### Formation energy, effective electron mass and volume per atom across crystals of space group Cmm2

We report formation energy, effective electron mass and volume per atom of 11 crystals of space group Cmm2, all computed with PBE using VASP 6.6.1.

```
crystal        formation energy (eV/atom)  electron mass (mₑ)  volume per atom (Å³)
SiGeSn2O8                           -1.80                 0.2                 10.66
Hf2SiGeO8                           -2.72                 0.5                 10.74
Hf2SiSnO8                           -2.74                 0.4                 11.42
TiGeSn2O8                           -1.97                 0.9                 11.43
SrZrAg2S4                           -1.10                 0.6                 22.66
SrZrAg2Se4                          -1.01                 0.4                 25.95
Mg2ZnCdTe2Se2                       -0.79                 0.1                 30.03
ZnCd3Te2Se2                         -0.53                 0.1                 31.22
Y3ZnTlAs2P2                         -0.79                 0.7                 31.48
SrZrAg2Te4                          -0.73                 0.5                 32.84
BaZrAg2Te4                          -0.74                 0.5                 35.79
```

Among these crystals, ZnCd3Te2Se2 shows the highest formation energy and Hf2SiSnO8 the lowest, with -0.53 eV/atom and -2.74 eV/atom. Formation energy and volume per atom tend to increase together across the table. An exception is SiGeSn2O8: its formation energy is higher than that of Hf2SiSnO8 (-1.80 eV/atom against -2.74 eV/atom), yet its volume per atom is smaller (10.66 Å³ against 11.42 Å³). The formation energy grows monotonically down the group (SrZrAg2S4 -1.10 eV/atom, SrZrAg2Se4 -1.01 eV/atom, SrZrAg2Te4 -0.73 eV/atom). The mean formation energy is -2.31 eV/atom for the 4 crystals that contain oxygen and -0.81 eV/atom for all others.